Values of maximum atomic spin moment, volume per atom and formation energy across crystals of space group P4_2nm

We report the calculated maximum atomic spin moment, volume per atom and formation energy of 6 crystals of space group P4_2nm. All values come from PBE+U runs in VASP.

| crystal | max. spin moment of an atom (μB) | volume per atom (Å³) | formation energy (eV/atom) |
|---|---|---|---|
| MnAlAgF6 | 4.69 | 13.4 | -2.958 |
| NaFePdF6 | 4.38 | 13.7 | -2.346 |
| VFeSbO6 | 4.32 | 11.1 | -2.061 |
| VFeSnO6 | 4.30 | 11.2 | -2.004 |
| NaCrPdF6 | 2.88 | 13.6 | -2.509 |
| LiCoPdF6 | 2.80 | 11.9 | -2.211 |

Among these crystals, the formation energy of VFeSnO6 is highest, at -2.004 eV/atom. That of MnAlAgF6 is lowest, at -2.958 eV/atom. A larger volume per atom mostly goes with a lower formation energy. NaFePdF6 departs from this trend: its volume per atom of 13.7 Å³ exceeds the 13.4 Å³ of MnAlAgF6, yet its formation energy of -2.346 eV/atom is higher than the -2.958 eV/atom of MnAlAgF6.